Below are 10 point defects in crystals that contain manganese. The columns give their gap between filled and empty levels and maximum atomic spin moment. These values come from HSE06 calculations in VASP. The crystal structures were relaxed beforehand with PBEsol.

```
crystal     crystal structure                                                                defect  gap between filled and empty levels (eV)  max. spin moment of an atom (μB)
MnS                      R-3m                                            Se-doped, cell of 28 atoms                                     2.559                             4.387
Ba2MnMoO6               Fm-3m                                                               16.7% N                                     2.085                             3.700
Ca6MnN5              P6_3/mcm                                      F interstitial, cell of 25 atoms                                     1.788                             2.044
Na4MnFeCl8               P2/m                                                              12.5% Pb                                     0.925                             4.571
Na6MnCl8                Fm-3m                            Cl vacancy (5-fold site), cell of 29 atoms                                     0.911                             4.555
MnGeO3                    R-3                                            Bi-doped, cell of 40 atoms                                     0.498                             4.545
MnGeP2Se6                   –                             Se-on-P antisite, sheet, cell of 30 atoms                                     0.436                             4.304
MnO                      R-3m  Bi-doped, −3.6% biaxial strain in the (0001) plane, cell of 28 atoms                                     0.000                             4.518
Mn3O4                I4_1/amd                                            Sn-doped, cell of 28 atoms                                     0.000                             4.426
CsKMnH6                 F-43m                                          Cs vacancy, cell of 35 atoms                                     0.000                             3.215
```

Knowing the gap between filled and empty levels does not help to predict the maximum atomic spin moment for these crystals.